Each of the 9 point defects in crystals that contain oxygen below is given with its maximum atomic spin moment and maximum gap near the Fermi level. These were calculated with LAK in VASP. The geometries come from an earlier relaxation with PBE.

| crystal | crystal structure | defect | max. spin moment of an atom (μB) | max. gap near the Fermi level (eV) |
|---|---|---|---|---|
| LiBiO3 | R-3c | 8.33% N | 0.8 | 0.450 |
| WO3 | ReO3 type | N-doped, cell of 32 atoms | 0.6 | 0.350 |
| Cs2SrV4O12 | P4/mmm | 8.33% F | 0.4 | 2.253 |
| LiTaNbAgO6 | C2 | Nb interstitial, cell of 31 atoms | 0.6 | 1.270 |
| NaAlO2 | R-3m | Al vacancy, +1.2% biaxial strain in the (0001) plane, cell of 27 atoms | 0.4 | 4.893 |
| SiO2 | C2 | H-doped, cell of 24 atoms | 0.2 | 3.719 |
| LuYTa2O8 | C2 | Lu-on-Ta antisite (site 1 of 2), cell of 24 atoms | 0.5 | 4.273 |
| Zr3HfO8 | Amm2 | Lu-doped, cell of 24 atoms | 0.1 | 4.742 |
| ZrTiO4 | P2_1 | V-doped, cell of 24 atoms | 1.0 | 1.250 |

- Most pairs of crystals follow one pattern. The one with the larger maximum gap near the Fermi level has the smaller maximum atomic spin moment.
- V-doped ZrTiO4 and N-doped WO3 go against this. The maximum gap near the Fermi level of V-doped ZrTiO4 is larger, 1.250 eV against 0.350 eV. Yet its maximum atomic spin moment is larger, 1.0 μB against 0.6 μB.
- At 1.0 μB, the maximum atomic spin moment of V-doped ZrTiO4 is the largest here. The maximum atomic spin moment of Lu-doped Zr3HfO8, 0.1 μB, is the smallest.
- For maximum gap near the Fermi level, the Nb interstitial in LiTaNbAgO6 and V-doped ZrTiO4 are close, at 1.270 eV and 1.250 eV. For maximum atomic spin moment they are far apart, at 0.6 μB and 1.0 μB.